Computed minimum optical phonon frequency and density across crystals that contain zinc

The table lists the minimum optical phonon frequency and density of 14 crystals that contain zinc, calculated with PET-OMat-S in UPET.

```
crystal	structure	min. optical phonon at Γ (cm⁻¹)	density (g/cm³)
ZnFeB8	C2/m	65.78	4.229
ZnCu2GeSe4	I-4	60.31	5.349
Zn2GeSbP	P4mm	-95.33	5.267
Mg3ZnO4	C2/m	144.70	4.294
LaZn2SnAs	P4/nmm	25.57	6.780
Zn2Pb3Se2S3	Cm	32.63	5.937
ZnFeSn8	C222	37.42	7.364
BaZn2As2	I4/mmm	65.51	5.851
V3Zn3Ga2N2	P-4m2	33.69	6.096
Zn2Ge2Te3Se	P4/mmm	-100.81	6.222
Zn2SnS3	P-3m1	-88.75	4.984
Zn4HgSnS6	P-3m1	-76.26	5.660
ZnReS4	P2/m	74.87	6.057
ZnCd2Ge	F-43m	29.07	7.317
```

The density and the minimum optical phonon frequency show no clear relation in this table. The density ranges from 4.229 g/cm³ for ZnFeB8 to 7.364 g/cm³ for ZnFeSn8. A negative frequency in the phonon table stands for an imaginary mode and shows that the structure cannot be regarded as stable in this form.